The table lists the maximum zone-centre phonon frequency without LO shift and mean nearest-neighbour distance of 11 crystals of space group Immm, all calculated with PET-OMat-S in UPET.

\begin{tabular}{lrr}
\hline
crystal & max. phonon at Γ, no LO shift (cm⁻¹) & mean nearest-neighbour distance (Å) \\
\hline
Si3SnO8 & 883 & 1.8120 \\
Ca2CoO3 & 708 & 2.0383 \\
Sc2BN3 & 705 & 1.9744 \\
Sc2AlN3 & 613 & 2.1396 \\
Ta2NbC3 & 609 & 2.2330 \\
Sc2GaN3 & 582 & 2.1904 \\
Ti2CrN3 & 579 & 2.0799 \\
Hf3Ti4N7 & 568 & 2.1571 \\
Sc2InN3 & 533 & 2.2489 \\
SnPb2TeS2 & 177 & 3.0020 \\
Au3BrCl2 & 156 & 2.6484 \\
\hline
\end{tabular}

The maximum zone-centre phonon frequency without LO shift and the mean nearest-neighbour distance mostly move in opposite directions in this table. One exception involves Ta2NbC3 and Ti2CrN3. Although Ta2NbC3 has the higher maximum zone-centre phonon frequency without LO shift, with 609 cm⁻¹ against 579 cm⁻¹, its mean nearest-neighbour distance of 2.2330 Å is larger than that of Ti2CrN3, 2.0799 Å. Of all entries, Si3SnO8 shows the highest maximum zone-centre phonon frequency without LO shift (883 cm⁻¹), while Au3BrCl2 shows the lowest (156 cm⁻¹).